Listed below are 14 crystals that contain aluminium with their minimum direct gaps, as obtained from G0W0@r2SCAN calculations in VASP. Prior to these calculations, all structures were relaxed with HSE06. The mean atomic mass listed in the table follows from the formula of each crystal rather than from the computed results.

| crystal | structure | minimum direct gap (eV) | mean atomic mass (u) |
|---|---|---|---|
| MgAl4As4Se | R3m | 2.842 | 51 |
| BaTiAl2O6 | R32 | 3.432 | 34 |
| AlInP2 | I-42d | 2.277 | 51 |
| BaHfAl2O6 | R32 | 5.120 | 47 |
| LaAlAu2O4 | C2/m | 2.588 | 78 |
| CaAl4As4Se | R3m | 2.209 | 53 |
| ZnAl4As4Se | R3m | 2.741 | 55 |
| Sc3Al4GaN8 | Cm | 4.525 | 27 |
| Al3Ga3Sb2As3P | Cm | 1.863 | 66 |
| Al4Sb2AsP | Cm | 1.797 | 57 |
| Sc3Al3WO12 | R3 | 5.494 | 31 |
| BaZrAl2O6 | R32 | 4.925 | 38 |
| GaAlAs2 | I-42d | 1.927 | 62 |
| AlBAs2 | P3m1 | 0.869 | 47 |

In general, a larger minimum direct gap goes with a lower mean atomic mass in this table, although the relation does not hold for every pair. An exception to this tendency is LaAlAu2O4: its minimum direct gap is larger than that of AlBAs2 (2.588 eV against 0.869 eV), yet its mean atomic mass is higher (78 u against 47 u).